### A table of shear modulus, bulk modulus, lattice parameter a and Poisson's ratio for crystals of the CsCl type

In this example, Quantum ESPRESSO 7.5 and PBE were used to calculate the shear modulus, bulk modulus, lattice parameter a and Poisson's ratio for 9 crystals of the CsCl type, and the results are collected in the table below.

```
crystal  shear modulus (GPa)  bulk modulus (GPa)  a (Å)  Poisson's ratio
ZnAg                    21.5                95.5  3.179             0.40
BaHg                    12.9                23.3  4.206             0.27
AuPt                    29.6               189.1  3.223             0.43
LiPb                    12.8                31.9  3.576             0.32
RbF                     10.8                28.6  3.452             0.33
FeCo                    96.3               194.4  2.845             0.29
MnAu                    36.2               114.9  3.217             0.36
ScRu                    54.4               142.0  3.209             0.33
TaW                     74.8               246.2  3.241             0.36
```

One trend stands out: when the lattice parameter a is larger, the shear modulus is in most cases lower. Looking closely, TaW and ZnAg do not fit the pattern. The lattice parameter a is 3.241 Å for TaW and 3.179 Å for ZnAg, while the shear modulus is 74.8 GPa for TaW and 21.5 GPa for ZnAg, so the shear modulus of TaW is higher. Another counterexample comes from BaHg and RbF. If you look at the lattice parameter a, BaHg has the larger value (4.206 Å against 3.452 Å). Now look at the shear modulus. Here BaHg has 12.9 GPa and RbF has 10.8 GPa, so the shear modulus of BaHg is higher than that of RbF. Two crystals, MnAu and TaW, have nearly equal lattice parameter a (3.217 Å, 3.241 Å). Their shear modulus, on the other hand, is clearly different: 36.2 GPa compared with 74.8 GPa. The largest lattice parameter a belongs to BaHg, at 4.206 Å. At the other end sits FeCo, whose lattice parameter a of 2.845 Å is the smallest in the table.